### Table of density and band gap for crystals that contain zinc

The table lists the density and band gap of 18 crystals that contain zinc, as calculated with PBEsol in VASP 6.6.1.

\begin{tabular}{lrr}
\hline
crystal & density (g/cm³) & band gap (eV) \\
\hline
Ti3TaZn2Si2 (C2/m) & 7.29 & 0.00 \\
ZnCoO2 (P3m1) & 5.65 & 0.00 \\
NdZn2Si2 (I4/mmm) & 6.37 & 0.00 \\
Zn4CdAu2Ir (R-3m) & 13.10 & 0.00 \\
Mg3ZnCl8 (P1) & 2.10 & 4.83 \\
ZnIn2Pt (P4/mmm) & 11.16 & 0.00 \\
Zn2InCd3Pt2 (I4mm) & 11.56 & 0.00 \\
ZnPbSe2 (R3m) & 6.13 & 0.51 \\
Zn2Al5Cu3 (Cm) & 5.22 & 0.00 \\
ZnSnS2 (R-3m) & 5.26 & 0.00 \\
MgZnCd4O6 (Cm) & 6.02 & 0.29 \\
Mg3ZnO4 (R-3m) & 4.45 & 3.26 \\
Mg2ZnCdS4 (P4mm) & 4.15 & 0.62 \\
ZnCuN (half-Heusler) & 7.35 & 0.00 \\
ZnCu5O6 (P-3m1) & 7.18 & 0.00 \\
ZnHg3S4 (P-43m) & 6.94 & 0.00 \\
ZnInAuO4 (R3m) & 8.08 & 0.00 \\
Zn4CdFeAu2 (R-3m) & 11.39 & 0.00 \\
\hline
\end{tabular}

Crystals with a higher density tend to have a smaller band gap. An exception is found in ZnPbSe2 and Zn2Al5Cu3: although the density of ZnPbSe2 is higher (6.13 g/cm³ against 5.22 g/cm³), its band gap is larger than that of Zn2Al5Cu3 (0.51 eV against 0.00 eV). The density ranges from 2.10 g/cm³ for Mg3ZnCl8 to 13.10 g/cm³ for Zn4CdAu2Ir.

Measured band gaps are usually larger than those calculated with PBEsol.